Below are calculated values of degree of spin polarisation near the Fermi level, density of states near the Fermi level and maximum atomic spin moment for 9 crystals of three elements. The calculations used optB86b-vdW in VASP 6.6.1. The mean atomic mass is not a calculated result. It follows from the formula.

| crystal | structure | degree of spin polarisation (%) | mean atomic mass (u) | DOS within 0.2 eV of the Fermi level (states/eV per atom) | max. spin moment of an atom (μB) |
|---|---|---|---|---|---|
| MnFeNi6 | P4/mmm | 36 | 57.87 | 0.76 | 3.2 |
| Mn3SnC | Pm-3m | 39 | 59.11 | 0.78 | 1.1 |
| TaCrN2 | P4/mmm | 4 | 65.24 | 0.44 | 2.4 |
| MnCuSb | half-Heusler | 34 | 80.08 | 0.52 | 3.9 |
| FeCo2Pt | P2/m | 61 | 92.20 | 0.94 | 2.7 |
| MgMnBi | half-Heusler | 78 | 96.07 | 0.89 | 3.5 |
| FeNiPt | P3m1 | 59 | 103.21 | 0.89 | 2.8 |
| Fe2PdPt | P4/mmm | 51 | 103.30 | 0.64 | 2.9 |
| FeNiPt2 | P4/mmm | 54 | 126.17 | 0.91 | 3.1 |

The density of states near the Fermi level is highest for FeCo2Pt, with 0.94 states/eV per atom. It is lowest for TaCrN2, with 0.44 states/eV per atom. In this table, the degree of spin polarisation near the Fermi level tends to be higher where the density of states near the Fermi level is higher. FeNiPt2 and MgMnBi do not fit the tendency. The density of states near the Fermi level is 0.91 states/eV per atom for FeNiPt2 and 0.89 states/eV per atom for MgMnBi. The degree of spin polarisation near the Fermi level is 54 % for FeNiPt2 and 78 % for MgMnBi, so the degree of spin polarisation near the Fermi level of FeNiPt2 is lower. Averaged over the 5 crystals that contain iron, the density of states near the Fermi level is 0.83 states/eV per atom. Averaged over all others, it is 0.66 states/eV per atom.